# Platinum-doped crystals: change in volume per atom, distance to the site's neighbours and gap between filled and empty levels

For 10 platinum-doped crystals the table gives change in volume per atom, distance to the site's neighbours and gap between filled and empty levels. The numbers were calculated with r2SCAN+rVV10, run in the unnamed code.

```
crystal    crystal structure                      defect  change in volume (%)  mean distance to neighbours (Å)  gap between filled and empty levels (eV)
SiO2                P4_2/mnm  Pt-doped, cell of 48 atoms                   2.5                            1.940                                     3.518
NiSnF6                   R-3  Pt-doped, cell of 32 atoms                  -1.8                            1.954                                     2.217
GeO2                P4_2/mnm  Pt-doped, cell of 24 atoms                   2.3                            1.974                                     2.201
GaN              zinc blende  Pt-doped, cell of 54 atoms                   0.9                            2.096                                     0.664
ZnO                 wurtzite  Pt-doped, cell of 36 atoms                   1.0                            2.163                                     0.644
Zr3Ni3Sb4              I-43d  Pt-doped, cell of 40 atoms                   1.1                            2.742                                     0.503
MoS2                P6_3/mmc  Pt-doped, cell of 24 atoms                   1.8                            2.435                                     0.361
ScNiSb          half-Heusler  Pt-doped, cell of 48 atoms                   1.0                            2.699                                     0.276
LiNbO3                   R3c  Pt-doped, cell of 70 atoms                   1.3                            2.329                                     0.000
GaSb             zinc blende  Pt-doped, cell of 32 atoms                  -0.6                            2.559                                     0.000
```

The 3 crystals that contain antimony have a mean gap between filled and empty levels of 0.260 eV. For the others it is 1.372 eV. On the whole, the crystals with a larger distance to the site's neighbours are the ones with a smaller gap between filled and empty levels. The trend fails for Pt-doped Zr3Ni3Sb4 and Pt-doped LiNbO3. Pt-doped Zr3Ni3Sb4 leads in distance to the site's neighbours, 2.742 Å to 2.329 Å, and yet its gap between filled and empty levels of 0.503 eV is larger than the 0.000 eV of Pt-doped LiNbO3.